For 9 films with (001) faces, ionisation energy and band gap were calculated with TPSS, using VASP 6.6.1. The structures used here are r2SCAN relaxations.

| crystal | crystal structure | film | ionisation energy (eV) | band gap (eV) |
|---|---|---|---|---|
| MgTe(001) | rock salt | 11.9 Å | 5.073 | 0.99 |
| AgCl(001) | rock salt | 10.9 Å | 5.494 | 1.23 |
| TaNO(001) | P2_1/c | 7.7 Å | 6.829 | 2.05 |
| NaSbO2(001) | C2/c | 4.4 Å | 4.907 | 2.75 |
| SrZrO3(001) | Pnma | 8.6 Å | 5.728 | 3.69 |
| SiO2(001) | P4_12_12 | 7.1 Å | 8.077 | 3.95 |
| NaI(001) | rock salt | 12.8 Å | 6.036 | 4.09 |
| CsReO4(001) | I4_1/amd | 14.7 Å | 7.378 | 4.30 |
| BeO(001) | P4_2/mnm | 13.4 Å | 6.977 | 5.72 |

Of all crystals here, SiO2(001) has the highest ionisation energy and NaSbO2(001) the lowest. The band gap and the ionisation energy tend to rise together: a larger band gap mostly comes with a higher ionisation energy. An exception: NaSbO2(001) has a larger band gap than AgCl(001) (2.75 eV against 1.23 eV), while its ionisation energy is lower (4.907 eV against 5.494 eV). 6 crystals here contain oxygen. Their ionisation energy averages 6.649 eV, against 5.534 eV for the others.